Calculated values of density of states near the Fermi level, work function and surface energy for films that contain hydrogen

The table lists the density of states near the Fermi level, work function and surface energy of 7 films that contain hydrogen, calculated with PBE in GPAW.

<table>
<tr><th>crystal</th><th>crystal structure</th><th>film</th><th>DOS within 0.2 eV of the Fermi level (states/eV per atom)</th><th>work function (eV)</th><th>surface energy (J/m²)</th></tr>
<tr><td>LiAgH3(11-20)</td><td>R3c</td><td>10.0 Å</td><td>0.066</td><td>4.346</td><td>0.23</td></tr>
<tr><td>Sr2CoH6(111)</td><td>Fm-3m</td><td>4.3 Å</td><td>0.430</td><td>1.341</td><td>0.50</td></tr>
<tr><td>LuH2(111)</td><td>fluorite</td><td>8.7 Å</td><td>0.140</td><td>3.027</td><td>0.85</td></tr>
<tr><td>TiH2(101)</td><td>I4/mmm</td><td>12.7 Å</td><td>0.544</td><td>4.133</td><td>1.28</td></tr>
<tr><td>HfTiH4(11-20)</td><td>R-3m</td><td>9.9 Å</td><td>0.468</td><td>3.078</td><td>1.61</td></tr>
<tr><td>TiMoHN(11-20)</td><td>R3m</td><td>4.4 Å</td><td>0.596</td><td>3.397</td><td>2.23</td></tr>
<tr><td>VMoH(010)</td><td>Cm</td><td>4.7 Å</td><td>0.890</td><td>3.907</td><td>2.63</td></tr>
</table>

Of the crystals in the table, VMoH(010) has the highest density of states near the Fermi level (0.890 states/eV per atom) and LiAgH3(11-20) the lowest density of states near the Fermi level (0.066 states/eV per atom). A higher density of states near the Fermi level is, in most cases, accompanied by a higher surface energy. Sr2CoH6(111) departs from this trend. Its density of states near the Fermi level is higher than that of LuH2(111) (0.430 states/eV per atom against 0.140 states/eV per atom), yet its surface energy is lower (0.50 J/m² against 0.85 J/m²).